Density of states near the Fermi level, change in volume per atom and distance to the site's neighbours of point defects in crystals that contain nitrogen

Each of the 9 point defects in crystals that contain nitrogen in the table was calculated with PBEsol in Quantum ESPRESSO 7.5, and the table gives the resulting density of states near the Fermi level, change in volume per atom and distance to the site's neighbours.

```
crystal    crystal structure                      defect  DOS within 0.4 eV of the Fermi level (states/eV per atom)  change in volume (%)  mean distance to neighbours (Å)
Hf3TiN4                 Pmmm   W-doped, cell of 32 atoms                                                      0.340                  −1.0                           2.2183
ZrN                rock salt  Ti-doped, cell of 32 atoms                                                      0.320                  −1.2                           2.2216
TiNbMo2N4               P2/m                     12.5% W                                                      0.328                   0.1                           2.1538
WMoN                  I4_1md                       25% B                                                      0.479                   1.6                           2.1278
Ti2CN                   Pmmm                    16.7% Zr                                                      0.298                   5.0                           2.1913
WMo3N4                  Fmm2   C-doped, cell of 24 atoms                                                      0.500                   0.2                           2.1598
Ca2N                    R-3m                     14.3% C                                                      0.363                   2.9                           2.4546
Zr2HfN3                 Immm                     16.7% O                                                      0.342                   0.2                           2.3332
Zr4TiN5                 R-3m                     6.67% S                                                      0.362                   3.1                           2.4719
```

Knowing the distance to the site's neighbours of a crystal in this set says little about its change in volume per atom. Among these crystals, Zr4TiN5 with 6.67% S has the largest distance to the site's neighbours, 2.4719 Å, and WMoN with 25% B has the smallest, 2.1278 Å.